We start from 15 films with (11-20) faces. For each of them the table gives the ionisation energy, band gap and electron affinity, calculated at the HSE06@PBE level with GPAW. The structures used here were not relaxed with the same method: they had been relaxed with LDA beforehand.

| crystal | crystal structure | film | ionisation energy (eV) | band gap (eV) | electron affinity (eV) |
|---|---|---|---|---|---|
| ZnCdSe2(11-20) | R3m | 4.1 Å | 6.340 | 3.0 | 3.294 |
| BaCa2Sb2(11-20) | P-3m1 | 7.6 Å | 4.081 | 1.5 | 2.586 |
| MgCdS2(11-20) | P3m1 | 6.0 Å | 6.851 | 3.7 | 3.197 |
| Ga2AsP(11-20) | R3m | 3.9 Å | 5.784 | 2.4 | 3.412 |
| AlGaO3(11-20) | R3c | 7.3 Å | 8.341 | 4.1 | 4.240 |
| LiAsO3(11-20) | R-3 | 9.6 Å | 8.824 | 4.8 | 4.043 |
| MgSnO3(11-20) | R-3 | 10.5 Å | 8.086 | 3.1 | 5.005 |
| CsICl2(11-20) | R-3m | 6.0 Å | 6.741 | 3.4 | 3.307 |
| CaHfO2F2(11-20) | R3m | 3.7 Å | 7.425 | 6.2 | 1.223 |
| MgHgSe2(11-20) | P3m1 | 6.4 Å | 6.265 | 2.6 | 3.708 |
| AlGaInAs3(11-20) | P3m1 | 6.1 Å | 5.472 | 0.9 | 4.599 |
| NaYAsBr(11-20) | R3m | 4.1 Å | 4.662 | 2.2 | 2.445 |
| K2ICl(11-20) | R-3m | 9.1 Å | 6.034 | 4.7 | 1.335 |
| GaAlN2(11-20) | P3m1 | 4.7 Å | 6.249 | 2.9 | 3.366 |
| GaBP2(11-20) | R3m | 7.0 Å | 5.771 | 1.4 | 4.326 |

Crystals with a higher ionisation energy mostly have a larger band gap as well, although this is a tendency rather than a strict rule. The tendency does not hold for MgSnO3(11-20) and K2ICl(11-20). The ionisation energy of MgSnO3(11-20) is higher, 8.086 eV against 6.034 eV, but its band gap, 3.1 eV, is smaller than that of K2ICl(11-20), 4.7 eV. AlGaO3(11-20) and CaHfO2F2(11-20) likewise do not follow the pattern, because AlGaO3(11-20) combines the higher ionisation energy (8.341 eV versus 7.425 eV) with a band gap that is smaller (4.1 eV versus 6.2 eV).